### Density and mean nearest-neighbour distance of crystals that contain ruthenium

Below are calculated values of the density and mean nearest-neighbour distance for 18 crystals that contain ruthenium. The method throughout was PET-OMAD-S, run in UPET. Mean atomic masses are worked out from the formulae alone and are not part of the computed results.

```
crystal,structure,density (g/cm³),mean nearest-neighbour distance (Å),mean atomic mass (u)
RuB2,Pmmn,7.69,1.928,40.90
MgRuP2,R3m,3.87,2.294,46.83
Al2CoRu,P4/mmm,7.24,2.517,53.49
AlCu2Ru,Heusler,8.49,2.530,63.79
Al2RhRu,Heusler,8.19,2.571,64.49
Ru2N,I4_1/amd,10.85,2.018,72.05
LaYRu4Si4,Cmmm,7.37,2.529,74.44
TiVRu2,Heusler,9.19,2.604,75.24
GaRu3Ge2,P-6m2,8.78,2.550,86.37
RbRuMoAs2,I-4m2,6.36,2.704,86.47
LaRuGe3,I4mm,7.83,2.546,91.57
TaAlCoRu,P4mm,11.24,2.579,91.98
Ru11Mo,R32,12.41,2.631,100.64
RhRu5,Pmm2,12.63,2.624,101.38
LuTiRu2,Heusler,11.15,2.739,106.24
LaRu2,cubic Laves,10.26,2.847,113.68
NiPdPtRu,Pmmm,14.33,2.660,115.32
RuPb2,P4/mmm,12.09,2.845,171.82
```

Taken across the table, the crystals with the higher density mostly show the higher mean atomic mass too. It does not hold for AlCu2Ru against RbRuMoAs2: density 8.49 g/cm³ against 6.36 g/cm³, but mean atomic mass 63.79 u against 86.47 u, so the mean atomic mass of AlCu2Ru is lower. Why is RbRuMoAs2 less dense than AlCu2Ru when its atoms are heavier? Its volume per atom is 22.57 Å³, against 12.47 Å³, and that more than cancels the extra mass. For density, the extremes are NiPdPtRu at 14.33 g/cm³ and MgRuP2 at 3.87 g/cm³, the former being the highest and the latter the lowest in the set.